Work function, density of states near the Fermi level and surface energy of films with (100) faces

Listed below are 10 films with (100) faces with their work function, density of states near the Fermi level and surface energy, each worked out in Quantum ESPRESSO with PBEsol.

```
crystal,crystal structure,film,work function (eV),DOS within 0.2 eV of the Fermi level (states/eV per atom),surface energy (J/m²)
Cd(100),I4/mmm,13.4 Å,3.95,0.329,0.60
NbVSe4(100),Cmmm,4.3 Å,5.10,0.997,0.73
CoPtSiGe(100),P2_1,8.9 Å,4.69,0.296,0.77
TaWGe4(100),Cmmm,7.1 Å,4.40,0.745,1.98
CoCuSi2(100),Pmn2_1,8.5 Å,4.79,0.440,1.98
Ni3Cu4(100),C2/m,8.2 Å,4.80,1.023,2.14
Mn2NiSi(100),I-4m2,5.4 Å,4.59,0.982,2.73
FeCo2Ni(100),I-4m2,5.2 Å,4.77,1.129,2.90
NbMo(100),Cmmm,8.0 Å,3.84,1.088,3.29
Ti2W3(100),C2/m,12.9 Å,4.41,1.198,3.50
```

Of all the crystals in the table, Ti2W3(100) has the highest surface energy at 3.50 J/m², while Cd(100) has the lowest surface energy at 0.60 J/m². The density of states near the Fermi level and the surface energy mostly go up together in this table: a higher density of states near the Fermi level usually comes with a higher surface energy.

NbVSe4(100) goes against this: its density of states near the Fermi level is higher than that of CoCuSi2(100) (0.997 states/eV per atom against 0.440 states/eV per atom), yet its surface energy is lower (0.73 J/m² against 1.98 J/m²). NbVSe4(100) and Mn2NiSi(100) have nearly the same density of states near the Fermi level (0.997 states/eV per atom and 0.982 states/eV per atom), but their surface energy differs clearly (0.73 J/m² against 2.73 J/m²).